**Minimum direct gap, effective electron mass and mean nearest-neighbour distance across crystals of four elements**

We calculated the minimum direct gap, effective electron mass and mean nearest-neighbour distance of 16 crystals of four elements with PBE+D3(BJ), using CP2K 2026.2, and collected the results in the table below.

```
crystal            minimum direct gap (eV)  electron mass (mₑ)  mean nearest-neighbour distance (Å)
ZnCdTeSe (Pmm2)                        0.5                0.06                                 2.58
Al3In2As4P (Cm)                        1.0                0.08                                 2.45
AlGaSbAs (R3m)                         0.4                0.08                                 2.52
Al3InSbAs3 (Ima2)                      0.6                0.09                                 2.52
CdHgPCl (Pmm2)                         1.2                0.17                                 2.53
InGaZnO4 (R3m)                         1.1                0.18                                 2.01
SiGeSn2O8 (Pm)                         1.1                0.21                                 1.91
LuAl2GaO6 (R3)                         4.2                0.36                                 1.94
Lu2AlGaO6 (C2/m)                       3.5                0.37                                 1.99
Cd2SeSO8 (Amm2)                        2.2                0.41                                 1.71
SrAl2B2O7 (R32)                        4.8                0.53                                 1.56
AlGaCu2O4 (P-3m1)                      2.0                0.53                                 1.90
CsAsH2O4 (P2_1)                        3.9                0.59                                 1.50
SrAl2B2Se7 (R32)                       1.9                0.75                                 2.13
Li2GePbS4 (I-4)                        1.6                0.91                                 2.37
SrAl2B2S7 (R32)                        2.4                1.02                                 1.99
```

The minimum direct gap mostly goes down as the mean nearest-neighbour distance goes up. Compare SrAl2B2Se7 and SiGeSn2O8. The mean nearest-neighbour distance is 2.13 Å for SrAl2B2Se7 and 1.91 Å for SiGeSn2O8, so SrAl2B2Se7 has the larger mean nearest-neighbour distance. Still, its minimum direct gap of 1.9 eV is larger than the 1.1 eV of SiGeSn2O8. Here is a further case. Al3In2As4P has a mean nearest-neighbour distance of 2.45 Å and a minimum direct gap of 1.0 eV. CdHgPCl has a larger mean nearest-neighbour distance of 2.53 Å, yet its minimum direct gap is larger, at 1.2 eV. SiGeSn2O8 and LuAl2GaO6 are almost level in mean nearest-neighbour distance, at 1.91 Å and 1.94 Å. In minimum direct gap they are well apart, at 1.1 eV and 4.2 eV.